Crystals that contain cobalt: formation energy and mean nearest-neighbour distance

For 11 crystals that contain cobalt, I calculated the formation energy and mean nearest-neighbour distance with SevenNet-0 in SevenNet. The results are in the table below. Unlike the other columns, the mean atomic mass is taken from the formula rather than from the calculations.

\begin{tabular}{lrrrr}
\hline
crystal & structure & formation energy (eV/atom) & mean nearest-neighbour distance (Å) & mean atomic mass (u) \\
\hline
CoNiPt & P4/nmm & 0.041 & 2.51 & 104.2 \\
Co2NiCu4Pt & P4mm & 0.040 & 2.49 & 78.2 \\
CoMo & P4/mmm & 0.028 & 2.63 & 77.4 \\
MnCo & R-3m & -0.002 & 2.42 & 56.9 \\
FeCo & C2/m & -0.052 & 2.46 & 57.4 \\
SrCaCo8Sn4 & I422 & -0.121 & 2.55 & 76.7 \\
Fe2CoPt & I4/mmm & -0.124 & 2.59 & 91.4 \\
CoGe2 & Cmce & -0.198 & 2.46 & 68.1 \\
Co3Ir5Mo8 & Fmm2 & -0.236 & 2.67 & 119.1 \\
Mn2AlCo & F-43m & -0.240 & 2.49 & 48.9 \\
Co2NiSi6 & I4/mmm & -0.455 & 2.32 & 38.3 \\
\hline
\end{tabular}

There is a general tendency for the mean atomic mass to be higher where the mean nearest-neighbour distance is larger. For CoMo and CoNiPt the tendency is reversed. The mean nearest-neighbour distance is 2.63 Å for CoMo and 2.51 Å for CoNiPt, while the mean atomic mass is 77.4 u and 104.2 u, so that the mean atomic mass of CoMo is lower despite its larger mean nearest-neighbour distance.